Crystals with the rutile structure compared by mean nearest-neighbour distance and lattice parameter c

For 8 crystals with the rutile structure, the mean nearest-neighbour distance and lattice parameter c below were calculated with PET-OMAD-S+D3(BJ) in UPET. Mean atomic mass comes from the formula, not from the calculations.

| crystal | mean nearest-neighbour distance (Å) | c (Å) | mean atomic mass (u) |
|---|---|---|---|
| SnSe2 | 2.642 | 3.98 | 92.22 |
| SnS2 | 2.497 | 3.77 | 60.94 |
| SnO2 | 2.054 | 3.20 | 50.24 |
| HfO2 | 2.066 | 3.19 | 70.16 |
| MgF2 | 1.976 | 3.05 | 20.77 |
| TiO2 | 1.935 | 2.93 | 26.62 |
| GeO2 | 1.879 | 2.88 | 34.88 |
| SiO2 | 1.761 | 2.67 | 20.03 |

- The lattice parameter c ranges from 2.67 Å for SiO2 to 3.98 Å for SnSe2.
- The mean nearest-neighbour distance tends to be larger where the lattice parameter c is larger.
- Compare SnO2 and HfO2: the lattice parameter c is 3.20 Å against 3.19 Å, the mean nearest-neighbour distance 2.054 Å against 2.066 Å, so SnO2 combines a larger lattice parameter c with a mean nearest-neighbour distance that is smaller.
- The lattice parameter c averages 3.65 Å over the 3 crystals that contain tin and 2.94 Å over all others.
- In the series SnO2 3.20 Å, SnS2 3.77 Å, SnSe2 3.98 Å, one element moves down its group, and the lattice parameter c rises at each step.